Calculations with r2SCAN+rVV10 in the unnamed plane-wave code gave mean nearest-neighbour distance, formation energy and density for 18 crystals that contain nickel, as tabulated below. The mean atomic mass is not a calculated result. It follows from the formula.

```
crystal        structure  mean nearest-neighbour distance (Å)  mean atomic mass (u)  formation energy (eV/atom)  density (g/cm³)
NiAu5Sn6             R-3                                2.695                 146.3                      -0.147             11.3
Y4Ni3PtSb4         P-43m                                2.751                 101.2                      -1.083              7.8
NiSb2               Pnnm                                2.528                 100.7                      -0.208              8.0
In2Ni             P4/mmm                                2.657                  96.1                      -0.135              8.3
Ni2Rh7             P-31m                                2.613                  93.1                       0.046             11.8
NiCu2Pd3Sn2         Pmmm                                2.687                  92.8                      -0.269             10.5
Ni2PtSe6             R-3                                2.403                  87.4                      -0.367              7.7
Sr2TiTaNi2As4       C222                                2.636                  82.1                      -0.876              6.7
Nb2Ni             I4/mcm                                2.558                  81.5                      -0.173              8.8
NiIrSi2           Pmn2_1                                2.344                  76.8                      -0.636              9.7
Zr3TiNi4Ge4        P-43m                                2.484                  70.6                      -0.828              7.3
CoNiPtSi3            R3m                                2.300                  66.2                      -0.326              8.2
Al3NiCuIr           Cmcm                                2.464                  65.9                      -0.465              8.4
Ta2NiP3F3             Cm                                2.138                  63.4                      -1.255              6.5
NiPdSi2           Pmn2_1                                2.332                  55.3                      -0.455              6.9
Al3NiCuRh           Cmcm                                2.459                  51.0                      -0.499              6.6
LaYNi2C4            Pmm2                                1.849                  49.2                      -0.425              6.3
BeNi           CsCl type                                2.237                  33.9                      -0.458              6.5
```

Crystals with a higher density mostly have a higher mean atomic mass as well. An exception: NiIrSi2 has a density of 9.7 g/cm³ against 7.8 g/cm³ for Y4Ni3PtSb4, so the higher value, but a mean atomic mass of 76.8 u against 101.2 u, which is lower. Density is mean atomic mass over volume per atom. For Y4Ni3PtSb4 the mean atomic mass is higher than for NiIrSi2, but the volume per atom is larger as well, 21.6 Å³ against 13.2 Å³. That makes Y4Ni3PtSb4 the less dense of the two. Of all entries, Ni2Rh7 shows the highest density and LaYNi2C4 the lowest: 11.8 g/cm³ against 6.3 g/cm³.